This entry collects band gap, mean nearest-neighbour distance and density for 10 crystals of space group Pmmm. The values come from r2SCAN calculations carried out in VASP. The mean atomic mass is not a calculated result but follows directly from the formula.

<table>
<tr><th>crystal</th><th>band gap (eV)</th><th>mean atomic mass (u)</th><th>mean nearest-neighbour distance (Å)</th><th>density (g/cm³)</th></tr>
<tr><td>SiGe3O8</td><td>3.09</td><td>31</td><td>1.844</td><td>5.8</td></tr>
<tr><td>HfTi2SiO8</td><td>1.73</td><td>36</td><td>1.904</td><td>5.7</td></tr>
<tr><td>ZrTi3O8</td><td>2.20</td><td>30</td><td>1.973</td><td>4.5</td></tr>
<tr><td>ZrHfO4</td><td>4.08</td><td>56</td><td>2.087</td><td>7.3</td></tr>
<tr><td>ZnCd2Br4F2</td><td>2.36</td><td>72</td><td>2.342</td><td>4.2</td></tr>
<tr><td>Ti2TaVSi4</td><td>0.00</td><td>55</td><td>2.541</td><td>6.4</td></tr>
<tr><td>GaCdPd10As2</td><td>0.00</td><td>100</td><td>2.569</td><td>10.5</td></tr>
<tr><td>ZrTi7Si8</td><td>0.00</td><td>41</td><td>2.643</td><td>4.5</td></tr>
<tr><td>TaNbAl12Mo2</td><td>0.00</td><td>49</td><td>2.684</td><td>5.4</td></tr>
<tr><td>Ta3Nb5</td><td>0.00</td><td>126</td><td>2.846</td><td>11.6</td></tr>
</table>

As a rule, though not always, a larger band gap comes with a smaller mean nearest-neighbour distance. The tendency does not hold for ZrHfO4 and HfTi2SiO8. Although ZrHfO4 has a larger band gap (4.08 eV, against 1.73 eV for HfTi2SiO8), its mean nearest-neighbour distance of 2.087 Å is larger than the 1.904 Å of HfTi2SiO8. The 4 crystals that contain oxygen have a mean band gap of 2.77 eV. For the remainder the mean is 0.39 eV.

Some of the crystals here exist only on paper, and calculations of this sort cannot show which of them can be made.